# Films with (001) faces that contain palladium: calculated work function and density of states near the Fermi level

Here I collect 17 films with (001) faces that contain palladium and give their work function and density of states near the Fermi level, each calculated with PBEsol using VASP.

| crystal | crystal structure | film | work function (eV) | DOS within 0.2 eV of the Fermi level (states/eV per atom) |
|---|---|---|---|---|
| Pd(001) | fcc | 7.8 Å | 5.237 | 2.1 |
| Ni4Pd(001) | C2/m | 5.3 Å | 4.686 | 1.9 |
| Ni5Pd(001) | P2/m | 18.3 Å | 5.188 | 1.7 |
| CoNi2Pd(001) | – | 9 Å, Co at the surface | 4.822 | 1.5 |
| Co2Pd3(001) | – | 10 Å, Co at the surface | 4.569 | 1.3 |
| AuPd2(001) | Cmcm | 9.9 Å | 5.372 | 1.3 |
| AlGaPd16(001) | – | 8 Å, Ga at the surface | 5.121 | 1.2 |
| AlPd16Si(001) | – | 8 Å, Si at the surface | 5.100 | 1.2 |
| AlInPd16(001) | – | 8 Å, In at the surface | 5.086 | 1.2 |
| Co3Pd2(001) | – | 8 Å, Pd at the surface | 4.513 | 1.2 |
| Mn4Fe9Pd2(001) | – | 13 Å, Pd at the surface | 4.654 | 1.2 |
| Co3CuPd(001) | – | 8 Å, Cu at the surface | 4.511 | 1.1 |
| V4Pd5(001) | – | 7 Å, Pd at the surface | 4.511 | 1.1 |
| FeCo2Pd2(001) | C2/m | 10.4 Å | 4.828 | 1.0 |
| Ti3Au4Pd2(001) | – | 13 Å, Pd at the surface | 4.947 | 0.9 |
| Ni3Pd2As10(001) | – | 9 Å, Pd at the surface | 4.854 | 0.5 |
| Au4Pd(001) | C2/m | 12.0 Å | 5.161 | 0.4 |

There is no clear tendency linking the densities of states near the Fermi level and the work functions of these crystals. The mean work function is 4.649 eV for the 5 crystals that contain cobalt and 4.993 eV for all other crystals here.